Calculated elastic constant C13 and elastic constant C11 for crystals of space group P4/mmm that contain rhodium

None of the values in this table are measured. The elastic constant C13 and elastic constant C11 of these 10 crystals of space group P4/mmm that contain rhodium come from PBEsol calculations carried out in the unnamed plane-wave code.

| crystal | C13 (GPa) | C11 (GPa) |
|---|---|---|
| NbRhIr2 | 229.42 | 534 |
| NbPtRh2 | 208.51 | 443 |
| AlCuRh2 | 180.55 | 370 |
| NbNi2Rh | 180.01 | 375 |
| Al2NiRh | 161.82 | 266 |
| Al4CuRh5 | 153.62 | 335 |
| TaAl5Rh4 | 148.65 | 349 |
| CuAg2Rh | 138.91 | 246 |
| Al5RhWMo | 121.90 | 227 |
| Al5RhW2 | 116.34 | 243 |

The highest elastic constant C11 in the table belongs to NbRhIr2, at 534 GPa, and the lowest to Al5RhWMo, at 227 GPa. In most cases, going to a crystal with a higher elastic constant C11 also brings a higher elastic constant C13. A counterexample is TaAl5Rh4, which has a higher elastic constant C11 than Al2NiRh (349 GPa against 266 GPa) and still an elastic constant C13 that is lower (148.65 GPa against 161.82 GPa). The mean elastic constant C11 is 451 GPa for the 3 crystals that contain niobium and 291 GPa for all the others.